Calculations with SevenNet-l3i5+D3(BJ) in SevenNet 0.13.0 give the lattice parameter a, density and formation energy of the 8 crystals of space group I-4m2 that contain sulfur shown in the table. The mean atomic mass follows from the formula alone and is not computed.

| crystal | mean atomic mass (u) | a (Å) | density (g/cm³) | formation energy (eV/atom) |
|---|---|---|---|---|
| Mg7Se2S5 | 34.88 | 4.038 | 2.49 | -1.420 |
| Mg5TeS4 | 37.74 | 4.095 | 2.60 | -1.344 |
| Mg3Se2S | 43.82 | 4.121 | 2.96 | -1.312 |
| Zn7Se2S5 | 55.42 | 3.864 | 4.51 | -0.813 |
| Mg2CdHg2S5 | 72.25 | 4.113 | 4.93 | -0.810 |
| Zn5TeSe2S2 | 67.66 | 3.974 | 5.01 | -0.678 |
| Cd4PbSeS4 | 86.41 | 4.250 | 5.15 | -0.586 |
| Hg7Se2S5 | 123.03 | 4.247 | 7.56 | -0.202 |

The formation energy is highest for Hg7Se2S5 and lowest for Mg7Se2S5, at -0.202 eV/atom and -1.420 eV/atom respectively. Every crystal holds the same rank by formation energy as by density. Averaged over the 4 crystals that contain magnesium, the formation energy is -1.222 eV/atom, compared with -0.570 eV/atom for the remaining crystals.